**Defect formation energy, outward shift of the neighbours and maximum shift of a host atom for a set of gold vacancies**

The table below lists the calculated defect formation energy, outward shift of the neighbours and maximum shift of a host atom of 7 gold vacancies, obtained with PBEsol in GPAW 26.7.0.

| crystal | crystal structure | defect | defect formation energy (eV) | mean outward shift of neighbours (Å) | max. shift of a host atom (Å) |
|---|---|---|---|---|---|
| CdAu | R-3m | Au vacancy, cell of 31 atoms | 0.5 | -0.05 | 0.066 |
| In2Au | antifluorite | Au vacancy, cell of 23 atoms | 0.5 | -0.14 | 0.137 |
| Ga2Au | antifluorite | Au vacancy, cell of 23 atoms | 0.8 | -0.19 | 0.193 |
| Ba2AuPtAs2 | P-6m2 | Au vacancy, cell of 23 atoms | 1.3 | -0.03 | 0.051 |
| Ga2InAu2 | P6_3/mmc | Au vacancy, cell of 29 atoms | 1.5 | -0.17 | 0.276 |
| Li4Au2SiSn | R3m | Au vacancy (11-fold site), cell of 31 atoms | 1.8 | -0.04 | 0.223 |
| YAuSn | half-Heusler | Au vacancy, cell of 23 atoms | 1.9 | -0.11 | 0.241 |

If the rows are compared pairwise, the one with the higher defect formation energy usually also has the larger maximum shift of a host atom. The Au vacancy in Ba2AuPtAs2 runs against this trend. Its defect formation energy is higher than that of the Au vacancy in In2Au (1.3 eV against 0.5 eV), yet its maximum shift of a host atom is smaller (0.051 Å against 0.137 Å). For these neutral defects, the energies correspond to exchanging atoms with the pure elements.